### Table of density, band gap and mean nearest-neighbour distance for crystals that contain potassium

For each of 12 crystals that contain potassium, the table gives the density, band gap and mean nearest-neighbour distance as calculated with PBE in Quantum ESPRESSO 7.5.

| crystal | structure | density (g/cm³) | band gap (eV) | mean nearest-neighbour distance (Å) |
|---|---|---|---|---|
| K3BrO | Pm-3m | 2.4 | 0.90 | 2.8534 |
| KLaNb2O6 | P4/mmm | 5.7 | 0.00 | 2.1830 |
| KNbF6 | P4_2/mcm | 2.8 | 5.46 | 2.0141 |
| KMgCl3 | cubic perovskite | 2.2 | 4.25 | 2.7160 |
| Cs3KCl4 | Pm-3m | 2.9 | 4.69 | 3.4680 |
| KNaSn7 | P3m1 | 5.3 | 0.00 | 3.1960 |
| K4Ag2AsP | C2/m | 3.3 | 1.21 | 2.9511 |
| KPb2 | cubic Laves | 6.8 | 0.00 | 3.5948 |
| Cs2KScV2O8 | P3m1 | 3.9 | 3.12 | 2.0301 |
| KMnI3 | P6_3/mmc | 4.0 | 1.74 | 3.1286 |
| KNaAu2S2 | Amm2 | 5.2 | 1.95 | 2.5709 |
| K2BiSbO6 | R3 | 4.9 | 1.54 | 2.1727 |

The densities and band gaps broadly run in opposite directions: crystals with a higher density mostly show a smaller band gap. Cs2KScV2O8 is an exception: its density is higher than that of K3BrO (3.9 g/cm³ against 2.4 g/cm³), yet its band gap is larger (3.12 eV against 0.90 eV).